Calculated formation energy, maximum zone-centre phonon frequency without LO shift, band gap and mean nearest-neighbour distance of crystals that contain cadmium

The table lists the formation energy, maximum zone-centre phonon frequency without LO shift, band gap and mean nearest-neighbour distance of 10 crystals that contain cadmium. All values were calculated with PBE+D4 in CP2K 2026.2.

```
crystal,formation energy (eV/atom),"max. phonon at Γ, no LO shift (cm⁻¹)",band gap (eV),mean nearest-neighbour distance (Å)
CaCdI4 (P2/m),-1.46,205,2.29,3.04
CaCdBr4 (P2/m),-1.70,226,2.98,2.83
CaCdCl4 (P2/m),-1.87,264,3.72,2.68
CdSe (wurtzite),-0.55,185,0.60,2.66
CdHgTeS (Pmm2),-0.32,243,0.00,2.64
Cd2PCl (P3m1),-0.36,295,0.00,2.56
Zn3CdSe4 (Amm2),-0.59,239,1.02,2.47
Li2CdSiSe4 (I-4),-0.79,408,2.40,2.40
Zn3CdS4 (Amm2),-0.83,347,1.76,2.35
Zn3CdO4 (Amm2),-1.30,567,0.37,2.00
```

- The maximum zone-centre phonon frequency without LO shift and the mean nearest-neighbour distance tend to move in opposite directions. This holds for most entries.
- An exception appears with CaCdBr4 and CdSe. With 226 cm⁻¹, CaCdBr4 has the higher maximum zone-centre phonon frequency without LO shift, while CdSe has 185 cm⁻¹. The mean nearest-neighbour distance of CaCdBr4, 2.83 Å, is larger than the 2.66 Å of CdSe.
- Taken together, the 3 crystals that contain zinc average 384 cm⁻¹ in maximum zone-centre phonon frequency without LO shift. The remaining crystals average 261 cm⁻¹.
- No crystal in the table exceeds the maximum zone-centre phonon frequency without LO shift of Zn3CdO4, which is 567 cm⁻¹. None falls below that of CdSe, which is 185 cm⁻¹.
- The maximum zone-centre phonon frequency without LO shift decreases at every step of the series Zn3CdO4 567 cm⁻¹, Zn3CdS4 347 cm⁻¹, Zn3CdSe4 239 cm⁻¹. Only one element is replaced, each time by the next one down its group.